The following table holds calculated values. It gives the minimum direct gaps for 15 crystals that contain oxygen. The calculations used optB88-vdW in SIESTA 5.4.2. Before these calculations, the structures were relaxed with another method. That method was PBE+D3(BJ). Mean atomic mass comes directly from the formula. The calculations do not produce it.

| crystal | minimum direct gap (eV) | mean atomic mass (u) |
|---|---|---|
| MgAl2SiO6 (P-3m1) | 1.37 | 20 |
| Al2AsPO8 (P222) | 3.61 | 24 |
| V2O5 (P2_1/m) | 1.77 | 26 |
| V2O5 (Pmmn) | 2.02 | 26 |
| Al2CdSiO6 (P-3m1) | 0.38 | 29 |
| VAsO5 (Pmn2_1) | 1.72 | 29 |
| Al2HgSiO6 (P-3m1) | 0.26 | 38 |
| HfZnAl2O6 (P-3m1) | 1.18 | 39 |
| AlBiO3 (R-3) | 3.17 | 57 |
| TiBiO3 (R-3) | 0.85 | 61 |
| ZnSn5O6 (Pmm2) | 1.52 | 63 |
| SnO (Cmc2_1) | 1.58 | 67 |
| W4S3O5 (Cm) | 1.33 | 76 |
| Hg2GeO4 (Fddd) | 1.09 | 77 |
| LaYI2O2 (Imma) | 3.55 | 86 |

The largest minimum direct gap belongs to Al2AsPO8. The smallest minimum direct gap belongs to Al2HgSiO6. Sorting these crystals by minimum direct gap gives no clear pattern in the mean atomic mass. Compare Al2AsPO8 with LaYI2O2. Their minimum direct gap is close, at 3.61 eV and 3.55 eV. Their mean atomic mass is clearly different, at 24 u and 86 u.